Here are the minimum direct gaps I calculated for 8 crystals of four elements, using G0W0@PBEsol as implemented in VASP. I should add that the structures used here had already been relaxed with PBEsol. The mean atomic mass in the table is not a result of the calculations but follows directly from the formula.

| crystal | minimum direct gap (eV) | mean atomic mass (u) |
|---|---|---|
| ScGaAsP (R3m) | 1.86 | 55 |
| HfNbNO3 (P2_1) | 3.78 | 56 |
| YScSi2O7 (C2) | 7.46 | 27 |
| Li2TaNbO6 (C2) | 5.70 | 38 |
| CaLiAlF6 (P312) | 12.12 | 21 |
| Al3GaAs2P2 (P3m1) | 2.13 | 45 |
| Ba2CaWS6 (I4/m) | 0.99 | 69 |
| SrGaSiH (P3m1) | 1.56 | 47 |

The mean atomic mass and the minimum direct gap broadly run against each other here, so that a higher mean atomic mass usually comes with a smaller minimum direct gap. HfNbNO3 and SrGaSiH go against the trend. With a mean atomic mass of 56 u, HfNbNO3 lies above SrGaSiH at 47 u, while its minimum direct gap is larger, at 3.78 eV against 1.56 eV.